This table lists Debye temperature, effective electron mass and elastic constant C12 for 13 crystals of space group R-3m that contain oxygen, all calculated with PBEsol in the unnamed code.

```
crystal     elastic Debye temperature (K)  electron mass (mₑ)  C12 (GPa)
Cu3AgO2                               184                0.83         68
CuScO2                                459                0.64         72
AlGaCu2O4                             540                0.55         83
KAsO2                                 469                0.37         63
Mg3ZnSi2O8                            807                0.36        122
ScAuO2                                322                0.35         77
RbBiO2                                286                0.33         49
Cs2Pb2O3                              164                0.32         17
Mg3ZnGe2O8                            667                0.29        115
Cs2Sn2O3                              211                0.28         21
Cs2Ge2O3                              242                0.26         26
Mg3ZnSn2O8                            507                0.24        111
GaIn3Cd2O8                            375                0.16        121
```

Of all the crystals listed, Mg3ZnSi2O8 comes out with the highest Debye temperature, 807 K, while Cs2Pb2O3 has the lowest, 164 K. There's a general trend here: the higher the elastic constant C12, the higher the Debye temperature, more or less. It doesn't hold for ScAuO2 compared with KAsO2. Its elastic constant C12 is higher (77 GPa against 63 GPa), yet its Debye temperature, at 322 K, is lower than that of KAsO2, at 469 K.